**Calculated band gap and effective electron mass of crystals that contain germanium**

The table lists the band gap and effective electron mass of 8 crystals that contain germanium, which we calculate with vdW-DF2 in SIESTA. We take the crystal structures as relaxed with PBEsol and do not relax them again. The column for the mean atomic mass follows from each formula and needs no calculation.

```
crystal    structure  mean atomic mass (u)  band gap (eV)  electron mass (mₑ)
SiGe            Imm2                 50.36           0.68                 0.3
Si2GeO6           C2                 24.98           4.63                 0.6
Si3Ge3N8          R3                 29.59           3.12                 0.4
HfSiGe2O8       C2/m                 39.99           2.21                 0.3
HfGeO4        Pmn2_1                 52.52           3.64                 0.7
Ge3Sn3N8          R3                 49.01           0.81                 0.2
Hf3Ge3N8          R3                 61.82           1.20                 0.3
Rb4GeS4        P-43m                 60.30           2.07                 0.4
```

Among the crystals, Si2GeO6 reaches the largest band gap with 4.63 eV, while SiGe shows the smallest band gap with 0.68 eV. The table shows a tendency for the band gap to increase with the effective electron mass. SiGe departs from this tendency. Its effective electron mass is larger than that of Ge3Sn3N8 (0.3 mₑ against 0.2 mₑ), but its band gap is smaller (0.68 eV against 0.81 eV).